### Crystals of space group P-43m that contain tellurium compared by lattice parameter a, longitudinal speed of sound and Young's modulus

The table lists the lattice parameter a, longitudinal speed of sound and Young's modulus of 8 crystals of space group P-43m that contain tellurium, calculated with PET-OMat-S in UPET.

\begin{tabular}{lrrr}
\hline
crystal & a (Å) & longitudinal speed of sound (km/s) & Young's modulus (GPa) \\
\hline
MgCd3Te4 & 6.60 & 3.2 & 33.28 \\
MnCd3Te4 & 6.54 & 3.1 & 31.99 \\
Mn3CdTe4 & 6.43 & 3.3 & 33.23 \\
Hg4TeSe3 & 6.37 & 2.8 & 39.98 \\
Cd4TeSe3 & 6.31 & 3.4 & 39.83 \\
Hg4TeS3 & 6.17 & 3.0 & 39.66 \\
MgBe3Te4 & 5.89 & 4.2 & 64.72 \\
Zn4TeSe3 & 5.85 & 4.1 & 66.25 \\
\hline
\end{tabular}

The largest lattice parameter a belongs to MgCd3Te4, at 6.60 Å, and the smallest lattice parameter a to Zn4TeSe3, at 5.85 Å. Where the lattice parameter a is larger, the Young's modulus tends to be lower. Compare Hg4TeSe3 and Hg4TeS3: Hg4TeSe3 has the larger lattice parameter a (6.37 Å, 6.17 Å), but the higher Young's modulus (39.98 GPa, 39.66 GPa).